**On the electron affinity and minimum direct gap of films with (001) faces**

The following table gives calculated values of the electron affinity and minimum direct gap for 6 films with (001) faces. All calculations were carried out with PBE+D3(BJ) in GPAW 26.7.0. Relaxation of the crystal structures had been carried out earlier, with PBEsol.

```
crystal         crystal structure    film  electron affinity (eV)  minimum direct gap (eV)
Na2CdSnS4(001)              I-42m  16.4 Å                   5.564                      0.6
SiO2(001)                P4_12_12   8.8 Å                   4.350                      3.7
SiGeO4(001)                P2_1/c   7.0 Å                   4.063                      2.9
CaBr2(001)                   Pnnm   4.3 Å                   2.320                      4.9
NaPF6(001)                  Fm-3m   3.9 Å                   2.017                      7.1
LiF(001)                rock salt  22.0 Å                   0.798                      7.0
```

The values of the electron affinity spanned the range between LiF(001), with 0.798 eV, and Na2CdSnS4(001), with 5.564 eV. Crystals with a larger electron affinity tended to have a smaller minimum direct gap. This did not hold for SiO2(001) and SiGeO4(001). The electron affinity of SiO2(001) was larger (4.350 eV against 4.063 eV), while its minimum direct gap was larger (3.7 eV against 2.9 eV).